**Table of volume per atom and maximum atomic spin moment for crystals of four elements**

I computed the volume per atom and maximum atomic spin moment of 8 crystals of four elements at the PBE+U level with VASP, and the table below summarizes the values. The mean atomic mass in the table is not a result of the calculations but follows directly from the chemical formula.

<table>
<tr><th>crystal</th><th>volume per atom (Å³)</th><th>mean atomic mass (u)</th><th>max. spin moment of an atom (μB)</th></tr>
<tr><td>K2Ti6V2O17 (C2/m)</td><td>13.54</td><td>27</td><td>1.02</td></tr>
<tr><td>NaNbCoO4 (P4_322)</td><td>12.55</td><td>34</td><td>2.71</td></tr>
<tr><td>YZn3CoO6 (R3m)</td><td>12.49</td><td>40</td><td>1.98</td></tr>
<tr><td>MgNbCoO4 (P4_122)</td><td>11.63</td><td>34</td><td>2.62</td></tr>
<tr><td>Mn2CrCu6F18 (P-3m1)</td><td>12.61</td><td>33</td><td>4.57</td></tr>
<tr><td>SrYFe2O5 (I4/mmm)</td><td>13.07</td><td>41</td><td>4.13</td></tr>
<tr><td>CsK2Mn3F9 (P6_3/mmc)</td><td>16.65</td><td>36</td><td>4.66</td></tr>
<tr><td>VInAg2F7 (Imma)</td><td>15.55</td><td>47</td><td>2.56</td></tr>
</table>

In this table I see no clear relation between the maximum atomic spin moment and the volume per atom. The 3 crystals that contain fluorine have a mean maximum atomic spin moment of 3.93 μB, compared with 2.49 μB for the others. Of the crystals in the table, CsK2Mn3F9 has the largest maximum atomic spin moment (4.66 μB) and K2Ti6V2O17 the smallest (1.02 μB).